For 19 films with (111) faces, I calculated the work function and density of states near the Fermi level with PBE in CP2K, and the results are in the table below.

\begin{tabular}{lrrrr}
\hline
crystal & crystal structure & film & work function (eV) & DOS within 0.2 eV of the Fermi level (states/eV per atom) \\
\hline
Ir4Ru2P3(111) & – & 10 Å, Ru at the surface & 4.527 & 0.82 \\
AlCu(111) & – & 8 Å, Al at the surface & 4.128 & 0.31 \\
K2WCl6(111) & Fm-3m & 11.5 Å & 4.141 & 1.32 \\
GaAuGe(111) & – & 7 Å, Ge at the surface & 4.520 & 0.49 \\
Co(111) & fcc & 4.1 Å & 3.721 & 0.80 \\
LaPd3(111) & Cu3Au type & 12.2 Å & 3.546 & 0.33 \\
Nb(111) & – & 10 Å, Nb at the surface & 3.843 & 1.33 \\
W(111) & bcc & 13.8 Å & 4.215 & 0.53 \\
NiSi2(111) & – & 9 Å, Si at the surface & 4.421 & 0.37 \\
Mn3Fe3Pt2(111) & – & 9 Å, Mn at the surface & 4.650 & 1.03 \\
TaRu3(111) & Cu3Au type & 8.9 Å & 4.859 & 1.06 \\
TiH2(111) & fluorite & 17.9 Å & 4.124 & 0.67 \\
VPt3(111) & Cu3Au type & 4.5 Å & 5.512 & 1.00 \\
Ta(111) & bcc & 16.3 Å & 3.910 & 1.25 \\
Ru(111) & fcc & 6.6 Å & 5.161 & 0.99 \\
FeSi2(111) & fluorite & 6.2 Å & 5.084 & 0.78 \\
Ni2CuSi3(111) & – & 12 Å, Cu at the surface & 4.052 & 0.39 \\
Ti(111) & fcc & 14.2 Å & 4.526 & 1.88 \\
FePd3(111) & Cu3Au type & 4.5 Å & 4.849 & 1.04 \\
\hline
\end{tabular}

No clear link shows up between the density of states near the Fermi level and the work function in this set. Looking at density of states near the Fermi level, Ti(111) comes out highest at 1.88 states/eV per atom and AlCu(111) lowest at 0.31 states/eV per atom. Taking the 3 crystals that contain silicon, the mean density of states near the Fermi level is 0.51 states/eV per atom, against 0.93 states/eV per atom for the rest.